**Computed density, volume per atom and lattice thermal conductivity at 300 K for crystals that contain sulfur**

The table lists the density, volume per atom and lattice thermal conductivity at 300 K of 19 crystals that contain sulfur, calculated with PET-MAD-S 1.6+D3(BJ) in UPET 0.3.1. The formula alone fixes the mean atomic mass, so this column is not a calculated result.

| crystal | structure | mean atomic mass (u) | density (g/cm³) | volume per atom (Å³) | lattice thermal conductivity at 300 K (W/(m K)) |
|---|---|---|---|---|---|
| BeS | zinc blende | 21 | 2.401 | 14.2 | 176.5 |
| Be8SeS7 | F-43m | 23 | 2.684 | 14.5 | 74.3 |
| Be2SeS | P-4m2 | 32 | 3.454 | 15.5 | 89.3 |
| BeS | P-3m1 | 21 | 2.186 | 15.6 | 58.3 |
| Be8Se5S3 | I-4m2 | 35 | 3.686 | 15.9 | 61.1 |
| MoSeS | P6_3mc | 69 | 5.985 | 19.1 | 36.8 |
| LiZnPS4 | I-4 | 33 | 2.643 | 20.8 | 5.0 |
| WTeS | R3m | 114 | 8.941 | 21.3 | 20.8 |
| HfS2 | CdI2 type | 81 | 6.006 | 22.4 | 11.6 |
| Ga2HgS4 | I-4 | 67 | 4.966 | 22.4 | 2.5 |
| HfS2 | Fd-3m | 81 | 5.938 | 22.6 | 5.6 |
| HfS2 | R-3m | 81 | 5.900 | 22.8 | 12.7 |
| Na8SeS3 | Pm-3m | 30 | 2.161 | 23.0 | 5.3 |
| AlAsS4 | I-4 | 38 | 2.721 | 23.4 | 6.7 |
| MgCdS2 | P3m1 | 50 | 3.527 | 23.6 | 13.1 |
| Na4SeS | Pmmn | 34 | 2.373 | 23.7 | 4.1 |
| Na8Se3S | Pm-3m | 38 | 2.570 | 24.4 | 4.4 |
| Mg3Te2S | I-4m2 | 60 | 3.430 | 29.1 | 10.7 |
| Rb2S | antifluorite | 68 | 2.960 | 38.0 | 3.5 |

BeS (zinc blende) has the highest lattice thermal conductivity at 300 K in the table, at 176.5 W/(m K), and Ga2HgS4 the lowest, at 2.5 W/(m K). The table shows a tendency for the lattice thermal conductivity at 300 K to decrease as the volume per atom increases. The tendency does not hold between Mg3Te2S and Ga2HgS4: the volume per atom is 29.1 Å³ for Mg3Te2S and 22.4 Å³ for Ga2HgS4, but the lattice thermal conductivity at 300 K is 10.7 W/(m K) for Mg3Te2S and 2.5 W/(m K) for Ga2HgS4, so Mg3Te2S has the higher lattice thermal conductivity at 300 K. Averaged over the 5 crystals that contain beryllium, the lattice thermal conductivity at 300 K is 91.9 W/(m K), compared with 10.2 W/(m K) for the rest.